Distance to the site's neighbours and change in volume per atom of cobalt-doped crystals from calculation

The table below lists the distance to the site's neighbours and change in volume per atom of 19 cobalt-doped crystals. I calculated all values with CHGNet 0.3.0 in the chgnet package.

```
crystal	crystal structure	defect	mean distance to neighbours (Å)	change in volume (%)
FeNi3	Cu3Au type	Co-doped, cell of 32 atoms	2.48	-0.217
Li2Fe2AsP	P4mm	Co-doped, cell of 24 atoms	2.29	-0.045
Mn3Si	Fm-3m	Co-doped, cell of 32 atoms	2.45	-0.452
Ir2P	antifluorite	Co-doped, cell of 24 atoms	2.32	-0.911
AlCuO2	P6_3/mmc	Co-doped, cell of 32 atoms	1.95	0.337
AlPt	P2_13	Co-doped, cell of 64 atoms	2.56	-0.529
SrPdAs	P6_3/mmc	Co-doped, cell of 24 atoms	2.36	-0.630
NaMnO2	P2/c	Co-doped, cell of 32 atoms	1.93	-0.677
CuAuO	Cmme	Co-doped, cell of 24 atoms	1.89	0.274
OsMo3	Pm-3n	Co-doped, cell of 32 atoms	2.75	-0.904
PdSe2	Pa-3	Co-doped, cell of 24 atoms	2.45	-2.020
TiPtSi	half-Heusler	Co-doped, cell of 24 atoms	2.41	-2.180
Cr3Rh	Pm-3n	Co-doped, cell of 32 atoms	2.50	-1.246
BiFeO3	R3c	Co-doped, cell of 30 atoms	2.13	0.231
FePd3	Cu3Au type	Co-doped, cell of 32 atoms	2.75	0.021
RuS2	Pnnm	Co-doped, cell of 24 atoms	2.29	-1.173
Si	diamond	Co-doped, cell of 32 atoms	2.18	-1.556
Cu2ZnSnS4	I-4	Co-doped, cell of 40 atoms	2.23	-2.272
ScNiSb	half-Heusler	Co-doped, cell of 48 atoms	2.64	-0.002
```

Knowing the distance to the site's neighbours of a crystal in this table tells me little about its change in volume per atom. A similar distance to the site's neighbours does not guarantee a similar change in volume per atom. Co-doped FeNi3 has 2.48 Å and Co-doped PdSe2 has 2.45 Å, but their changes in volume per atom are −0.217 % and −2.020 %.